### Results for crystals of space group P4mm: effective electron mass and band gap

I computed the effective electron mass and band gap for 8 crystals of space group P4mm with GLLB-SC, using GPAW, and collect the results in the following table. The geometries come from a prior relaxation with PBE+D3(BJ). The mean atomic mass is not a result of my calculations. It follows directly from the formula.

```
crystal,mean atomic mass (u),electron mass (mₑ),band gap (eV)
Ca2SnPbF8,47,0.67,5.54
Sr2SnPbF8,54,0.66,5.63
SrZrBr2O2,62,1.11,4.81
Ba2SnPbF8,63,0.67,5.64
ZrCdBr2O2,66,0.46,3.41
Sb2IBrO2,80,0.38,2.37
ZrPbBr2O2,82,1.47,3.71
SnPbO2,89,0.30,1.40
```

In most cases, the crystal with the higher mean atomic mass has the smaller band gap. The tendency does not hold for Ba2SnPbF8 and Ca2SnPbF8: although the mean atomic mass of Ba2SnPbF8 (63 u) is higher than that of Ca2SnPbF8 (47 u), the band gap of Ba2SnPbF8 (5.64 eV) is larger than that of Ca2SnPbF8 (5.54 eV). The mean band gap is 3.14 eV among the 5 crystals that contain oxygen and 5.60 eV among the others.